Films that contain tellurium: mean nearest-neighbour distance, surface energy, band gap and ionisation energy

We calculated the mean nearest-neighbour distance, surface energy, band gap and ionisation energy of 9 films that contain tellurium. The method was PBEsol, and the program was VASP.

```
crystal,crystal structure,film,mean nearest-neighbour distance (Å),surface energy (J/m²),band gap (eV),ionisation energy (eV)
RuTe2(001),Pa-3,6.4 Å,2.5573,0.99,0.337,4.8
ZnTe(10-10),P6_3mc,3.7 Å,2.5589,0.28,1.936,5.4
Cd2TeSe(100),Pmn2_1,4.4 Å,2.6152,0.23,2.212,5.7
Sc2GeTe3Se(100),Imm2,8.6 Å,2.6852,0.31,0.376,4.6
SnPb4TeS4(11-20),R3m,4.2 Å,2.7038,0.25,1.395,4.6
Cd2Hg3Te4Se(100),Imm2,6.8 Å,2.7202,0.24,0.974,5.1
LiAgTe(110),half-Heusler,11.5 Å,2.7587,0.30,1.094,4.3
Sn2TeSe(11-20),R-3m,8.7 Å,2.8229,0.32,0.511,4.5
LiSbTe2(10-10),P-3m1,11.1 Å,2.8937,0.38,0.744,5.0
```

The band gap generally decreases with increasing surface energy. This holds for most, though not necessarily all, of the crystals. An example against the trend is ZnTe(10-10). Its surface energy of 0.28 J/m² exceeds the 0.24 J/m² of Cd2Hg3Te4Se(100). Its band gap of 1.936 eV is nonetheless larger than that of Cd2Hg3Te4Se(100), which is 0.974 eV. Of all crystals listed, Cd2TeSe(100) has the largest band gap (2.212 eV). RuTe2(001) has the smallest band gap (0.337 eV).